Each row of the table is one of 8 films with (001) faces that contain oxygen. The columns give the net spin moment per atom and electron affinity from r2SCAN calculations. VASP 6.6.1 was used for all of them. Structure relaxation was done separately, with PBEsol.

| crystal | crystal structure | film | net moment per atom (μB) | electron affinity (eV) |
|---|---|---|---|---|
| Ti3O5(001) | Cmcm | 5.0 Å | 0.004 | 3.7 |
| MnWO4(001) | P2/c | 10.0 Å | 0.833 | 4.1 |
| Ba2CuP2O8(001) | – | 13 Å, O at the surface | 0.077 | 4.2 |
| VO2(001) | rutile | 4.2 Å | 0.111 | 5.0 |
| NiWO4(001) | P2/c | 7.4 Å | 0.333 | 5.4 |
| CrO2(001) | P4_2/mnm | 5.8 Å | 0.667 | 5.7 |
| Ba2CuP2Se2O6(001) | – | 13 Å, Se at the surface | 0.077 | 6.1 |
| Ba2CuP2S2O6(001) | – | 13 Å, S at the surface | 0.077 | 6.4 |

The range of the net spin moment per atom runs from 0.004 μB for Ti3O5(001) to 0.833 μB for MnWO4(001). For these crystals, the net spin moment per atom and the electron affinity appear unrelated. Among the crystals that contain phosphorus, 3 in all, the mean net spin moment per atom is 0.077 μB. Among the remaining ones it is 0.390 μB.